### Static permittivity, birefringence, electronic permittivity and extinction coefficient at 193 nm of crystals that contain silicon from calculation

For 10 crystals that contain silicon, the static permittivity, birefringence, electronic permittivity and extinction coefficient at 193 nm were calculated with PBEsol using VASP 6.6.1 and are given below.

| crystal | structure | static relative permittivity | birefringence, extraordinary less ordinary index | electronic relative permittivity | extinction coefficient at 193 nm |
|---|---|---|---|---|---|
| SiO2 | P3_221 | 5 | 0.0098 | 2.48 | 0.001 |
| SiC2N4 | Pn-3m | 5 | 0.0000 | 2.61 | 1.180 |
| MgSiO3 | R-3 | 9 | -0.0353 | 3.16 | 0.106 |
| Zn2SiO4 | I-42d | 9 | -0.0234 | 3.47 | 0.381 |
| SrSiO3 | cubic perovskite | 19 | 0.0000 | 3.98 | 0.124 |
| SiGe6O8 | F-43m | 12 | 0.0000 | 4.69 | 1.212 |
| SiPb6O8 | F-43m | 12 | 0.0000 | 5.31 | 1.480 |
| SiSn6O8 | F-43m | 14 | 0.0000 | 5.74 | 1.302 |
| SiC | zinc blende | 10 | 0.0000 | 7.07 | 1.983 |
| SiC | P3m1 | 11 | 0.0429 | 7.16 | 2.061 |

- The extinction coefficient at 193 nm ranges from 0.001 for SiO2 to 2.061 for SiC (P3m1).
- As a tendency, the extinction coefficient at 193 nm is higher for the crystals with a higher electronic permittivity.
- The tendency fails for SrSiO3 and SiC2N4. Although SrSiO3 has the higher electronic permittivity, 3.98 against 2.61, its extinction coefficient at 193 nm of 0.124 is lower than the 1.180 of SiC2N4.